Recorded below are the formation energy, lattice parameter a, minimum direct gap and density of 19 crystals of space group I4_1/a. Every value was calculated with PBEsol using VASP.

| crystal | formation energy (eV/atom) | a (Å) | minimum direct gap (eV) | density (g/cm³) |
|---|---|---|---|---|
| LaNbSe4 | -1.0616 | 6.649 | 0.725 | 5.5 |
| BaMoSe4 | -0.7661 | 6.571 | 0.526 | 4.9 |
| SrMoSe4 | -0.7041 | 6.471 | 0.295 | 4.8 |
| BaWS4 | -1.0121 | 6.388 | 1.465 | 4.5 |
| CaMoS4 | -0.8671 | 6.110 | 0.459 | 3.2 |
| BiAsS4 | -0.0152 | 6.086 | 0.484 | 5.1 |
| RbTcO4 | -1.8111 | 5.821 | 3.576 | 3.7 |
| BaWO4 | -2.7010 | 5.614 | 4.652 | 6.5 |
| WPbO4 | -1.9469 | 5.465 | 3.193 | 8.5 |
| NaReO4 | -1.7849 | 5.383 | 3.499 | 5.4 |
| NaTcO4 | -1.7341 | 5.328 | 2.937 | 3.7 |
| TaBiO4 | -2.2635 | 5.315 | 3.450 | 9.5 |
| YTaO4 | -3.3523 | 5.175 | 4.596 | 7.6 |
| YNbO4 | -3.2954 | 5.170 | 4.014 | 5.6 |
| LiLuF4 | -3.7249 | 5.122 | 7.201 | 6.2 |
| HfSnO4 | -2.6563 | 5.059 | 3.090 | 8.9 |
| YAsO4 | -2.4788 | 4.996 | 3.773 | 5.4 |
| HfTiO4 | -3.4029 | 4.924 | 3.342 | 7.7 |
| VAlO4 | -2.5109 | 4.523 | 2.001 | 4.0 |

On the whole, the minimum direct gap is smaller where the formation energy is higher. The tendency fails for RbTcO4 relative to HfSnO4: the formation energy is higher for RbTcO4 (-1.8111 eV/atom, as against -2.6563 eV/atom), whereas the minimum direct gap is larger (3.576 eV, as against 3.090 eV). The highest formation energy belongs to BiAsS4 (-0.0152 eV/atom) and the lowest to LiLuF4 (-3.7249 eV/atom).